We consider 18 crystals that contain titanium. Their maximum atomic spin moments were computed in Quantum ESPRESSO at the PBE level and are listed below. The mean atomic mass in the table was not computed. It is fixed by the chemical formula.

| crystal | structure | mean atomic mass (u) | max. spin moment of an atom (μB) |
|---|---|---|---|
| Ti3Al3Ru2 | Pmm2 | 53.34 | 0.224 |
| Sc2TiBiO6 | R32 | 44.28 | 0.249 |
| HfTi2WO8 | P-4m2 | 48.84 | 0.330 |
| La3TiAl2O9 | P4/mmm | 44.17 | 0.380 |
| TiRuPb2O6 | P4/mmm | 65.93 | 0.422 |
| TiTaO4 | P-4m2 | 48.80 | 0.564 |
| Ti2MnFe | P4/mmm | 51.63 | 0.767 |
| TiVO4 | Imm2 | 27.13 | 0.800 |
| HfTi2VO8 | Pmmm | 37.76 | 0.816 |
| HfTi2VN4 | P2/m | 47.65 | 1.018 |
| TiCo4W | P-6m2 | 77.91 | 1.134 |
| Ti2NbVO8 | C2/m | 30.63 | 1.279 |
| Ti2TaVO8 | P1 | 37.97 | 1.326 |
| Hf2TiCrN4 | P2/m | 64.11 | 1.401 |
| Ti2FeSnC | P4/mmm | 56.46 | 1.855 |
| MgTiCl3 | Cmcm | 35.70 | 1.950 |
| Ti2FeS4 | C2/m | 39.97 | 2.440 |
| TiCrSe2 | P-3m1 | 64.45 | 3.350 |

No clear connection between the maximum atomic spin moment and the mean atomic mass can be seen here. Among these crystals, the maximum atomic spin moment of TiCrSe2 is largest, namely 3.350 μB. That of Ti3Al3Ru2 is smallest, namely 0.224 μB. The mean maximum atomic spin moment is 0.685 μB among the 9 crystals that contain oxygen. It is 1.571 μB among all other entries.